Surface energy and net spin moment per atom across films with (10-10) faces

VASP calculations with PBE give the surface energy and net spin moment per atom of the 21 films with (10-10) faces listed here.

```
crystal	crystal structure	film	surface energy (J/m²)	net moment per atom (μB)
Ni(10-10)	hcp	8.6 Å	1.93	0.67
RbMnBr3(10-10)	P6_3/mmc	19.8 Å	0.07	1.00
MnSb(10-10)	NiAs type	10.6 Å	0.81	1.66
NiPt(10-10)	R-3m	5.5 Å	1.89	0.60
Ti2CrN3(10-10)	P-3m1	7.8 Å	2.47	0.20
MgNiO2(10-10)	R-3m	3.5 Å	1.53	0.50
Mn3CdTe4(10-10)	P-3m1	7.3 Å	0.30	1.55
NiCu3Pt2(10-10)	P-3m1	9.3 Å	1.68	0.04
NiPd5(10-10)	P-3m1	4.8 Å	1.54	0.32
MnCdTe2(10-10)	P-3m1	3.7 Å	0.30	1.16
FeGe(10-10)	P6/mmm	5.7 Å	1.48	0.95
Co2Pd(10-10)	CdI2 type	4.6 Å	1.88	1.34
CoRu(10-10)	P-3m1	9.2 Å	2.39	0.82
NiPd(10-10)	P-3m1	4.7 Å	1.42	0.54
TiFeS2(10-10)	P-3m1	8.7 Å	0.61	0.57
Hf2CrN3(10-10)	P-3m1	11.0 Å	2.47	0.25
CrGeTe2(10-10)	P-3m1	3.6 Å	0.39	1.00
NbMnAs2(10-10)	P-3m1	9.3 Å	1.03	0.87
TiCrS2(10-10)	P-3m1	5.9 Å	0.57	0.99
ZnCo(10-10)	NiAs type	9.0 Å	1.10	0.68
MnNiTe2(10-10)	P-3m1	3.5 Å	0.40	0.99
```

MnSb(10-10) has the largest net spin moment per atom (1.66 μB), NiCu3Pt2(10-10) the smallest (0.04 μB). A higher surface energy tends to go with a smaller net spin moment per atom. Co2Pd(10-10) and TiFeS2(10-10) run against this trend. The surface energy of Co2Pd(10-10) is higher (1.88 J/m² against 0.61 J/m²), but its net spin moment per atom is larger (1.34 μB against 0.57 μB). Averaged over the 6 crystals that contain manganese, the net spin moment per atom is 1.21 μB. The remaining crystals average 0.63 μB. NiPt(10-10) and Co2Pd(10-10) have nearly the same surface energy (1.89 J/m² and 1.88 J/m²) but clearly different net spin moments per atom (0.60 μB and 1.34 μB).